### Basal-plane lattice thermal conductivity at 300 K and bulk modulus computed for crystals that contain phosphorus

For this table I ran UPET with PET-MAD-S 1.6 on 6 crystals that contain phosphorus and took their basal-plane lattice thermal conductivity at 300 K and bulk modulus from the output.

| crystal | basal-plane lattice thermal conductivity at 300 K (W/(m K)) | bulk modulus (GPa) |
|---|---|---|
| Al2BAsP2 (P3m1) | 64 | 93.3 |
| Al2GaAsP2 (I-4m2) | 51 | 74.4 |
| ScAlP2 (P3m1) | 15 | 72.1 |
| GaIn2P3 (P3m1) | 38 | 68.3 |
| GaIn5P6 (P3m1) | 41 | 66.7 |
| Cs2Mg2SbP (P4mm) | 2 | 20.7 |

Of all the crystals here, Al2BAsP2 has the highest bulk modulus, 93.3 GPa, and Cs2Mg2SbP the lowest bulk modulus, 20.7 GPa. As far as I can see, bulk modulus and basal-plane lattice thermal conductivity at 300 K tend to rise together here. I'd point out ScAlP2 and GaIn5P6 as a counterexample. ScAlP2 has a bulk modulus of 72.1 GPa and GaIn5P6 one of 66.7 GPa, while their basal-plane lattice thermal conductivities at 300 K are 15 W/(m K) and 41 W/(m K), so the basal-plane lattice thermal conductivity at 300 K of ScAlP2 is lower. For the 3 crystals that contain aluminium I get a mean bulk modulus of 79.9 GPa, against 51.9 GPa for all the others.